Calculations with PBE in CP2K 2026.2 give the effective electron mass and band gap of the 15 crystals that contain barium shown in the table. Before the calculations, each structure was relaxed using PBEsol. The mean atomic mass is not a result of the calculations. It follows directly from the chemical formula.

```
crystal        structure  electron mass (mₑ)  band gap (eV)  mean atomic mass (u)
Ba4ZrTi2SnO12       Pmm2               2.453           2.73                  52.3
Ba3Ti2SnO9          Cmm2               1.085           2.40                  51.4
BaSr2PbHF7            Pm               0.948           4.03                  54.5
BaCdWMoO8            I-4               0.896           2.71                  54.8
BaHfTiSnO6         F-43m               0.685           2.29                  57.8
BaSrZr2O6           Imm2               0.662           3.60                  50.3
Ba2SrCaTi4O12     I4/mmm               0.570           1.84                  39.3
Ba6SiSnO10         I-42m               0.556           1.89                  62.8
BaTeO4            I4_1/a               0.509           2.80                  54.8
Ba2TaAlO6         P4/mmm               0.428           0.91                  57.9
BaHfGa2O6          I-42m               0.410           2.70                  55.1
Ba2PbAs2O8            P1               0.386           3.48                  58.4
Ba3Pb2O7          I4/mmm               0.293           0.50                  78.2
Ba3Zr2S7          I4/mmm               0.238           0.42                  68.2
BaSr2Sn4PbO12     P4/mmm               0.186           1.03                  59.3
```

Crystals with a higher mean atomic mass tend to have a smaller effective electron mass. An exception: BaSr2PbHF7 has a higher mean atomic mass than Ba2SrCaTi4O12 (54.5 u and 39.3 u), but the effective electron mass of BaSr2PbHF7, 0.948 mₑ, is larger than that of Ba2SrCaTi4O12, 0.570 mₑ.

The tendency fails for Ba6SiSnO10 and BaHfGa2O6 too. Although the mean atomic mass of Ba6SiSnO10, 62.8 u, is higher than that of BaHfGa2O6, 55.1 u, the effective electron mass of Ba6SiSnO10, 0.556 mₑ, is larger than that of BaHfGa2O6, 0.410 mₑ. For the 4 entries that contain titanium, the effective electron mass averages 1.198 mₑ. For all other entries it averages 0.501 mₑ.